**Net spin moment per atom and degree of spin polarisation near the Fermi level of crystals that contain sulfur**

The net spin moment per atom and degree of spin polarisation near the Fermi level of 11 crystals that contain sulfur were calculated with r2SCAN in GPAW 26.7.0 and are listed below. Structures: relaxed with PBE+D3(BJ) before these calculations. Mean atomic mass: taken from the formula, not from the calculations.

```
crystal            net moment per atom (μB)  mean atomic mass (u)  degree of spin polarisation (%)
ReMoSe2S2 (P-6m2)                     0.119                    84                               60
ReWSeS3 (P3m1)                        0.125                    91                               64
VSeS (P-6m2)                          0.308                    54                               29
ReWSe2S2 (P-6m2)                      0.115                    99                               59
NbVTeS3 (P3m1)                        0.048                    61                               53
VSbS4 (P-6m2)                         0.170                    50                               19
VSn2Se4S2 (C2/m)                      0.136                    74                               65
V2AsPS6 (Cm)                          0.400                    40                              100
VSeS (P6_3mc)                         0.307                    54                               31
VBiS4 (P-6m2)                         0.170                    65                               17
VMoS4 (P-6m2)                         0.155                    46                               53
```

Degree of spin polarisation near the Fermi level: maximum 100 % (V2AsPS6), minimum 17 % (VBiS4). No clear link between degree of spin polarisation near the Fermi level and net spin moment per atom is visible here.